The distance to the site's neighbours and change in volume per atom of 16 bismuth-doped crystals are listed in the table below. All values were calculated at the PBEsol level with GPAW.

```
crystal      crystal structure                                                                defect  mean distance to neighbours (Å)  change in volume (%)
SiSn3O8                    R-3                                            Bi-doped, cell of 24 atoms                             2.23                  3.45
Si3Ge7                     R3m                                            Bi-doped, cell of 30 atoms                             2.71                  3.12
SiGe                I2_12_12_1                                            Bi-doped, cell of 32 atoms                             2.67                  2.35
SiGe3                     P3m1                                            Bi-doped, cell of 48 atoms                             2.69                  1.75
SnC                     P6_3mc                                            Bi-doped, cell of 32 atoms                             2.30                  1.72
Si7Ge                     Amm2                                            Bi-doped, cell of 32 atoms                             2.64                  1.69
GaAlAs2                     Cm   Bi-doped, −0.8% biaxial strain in the (100) plane, cell of 32 atoms                             2.62                  1.00
LiScTe4                 P2_1/c                                            Bi-doped, cell of 24 atoms                             2.97                  0.47
CaH2                      Pnma                                            Bi-doped, cell of 24 atoms                             2.48                  0.39
Cd3HgTe4                   R3m                                            Bi-doped, cell of 32 atoms                             2.82                  0.30
MgZn2Cd3Te6               P3m1                                            Bi-doped, cell of 36 atoms                             2.81                  0.29
Rb2PbCl6                 Fm-3m                                            Bi-doped, cell of 36 atoms                             2.59                  0.09
Ge4TeSe3                   R3m                                            Bi-doped, cell of 32 atoms                             2.87                  0.04
Ag2Te                   P2_1/c                                            Bi-doped, cell of 24 atoms                             2.95                  0.01
Pb3TeSe2                 P-3m1  Bi-doped, −1.5% biaxial strain in the (0001) plane, cell of 24 atoms                             3.15                 -0.10
PbTe                 rock salt                                            Bi-doped, cell of 32 atoms                             3.19                 -0.50
```

The change in volume per atom ranges from -0.50 % for Bi-doped PbTe to 3.45 % for Bi-doped SiSn3O8. A larger distance to the site's neighbours is generally accompanied by a smaller change in volume per atom, although the trend is not strict. An exception is found for Bi-doped Si3Ge7 and Bi-doped CaH2. The distance to the site's neighbours of Bi-doped Si3Ge7 is larger (2.71 Å against 2.48 Å), yet its change in volume per atom is larger (3.12 % against 0.39 %). A further exception is found for Bi-doped SiGe3 and Bi-doped Rb2PbCl6. Although the distance to the site's neighbours of Bi-doped SiGe3 is larger (2.69 Å against 2.59 Å), its change in volume per atom is larger (1.75 % against 0.09 %). The mean change in volume per atom amounts to 2.47 % for the 5 crystals that contain silicon and to 0.34 % for the others.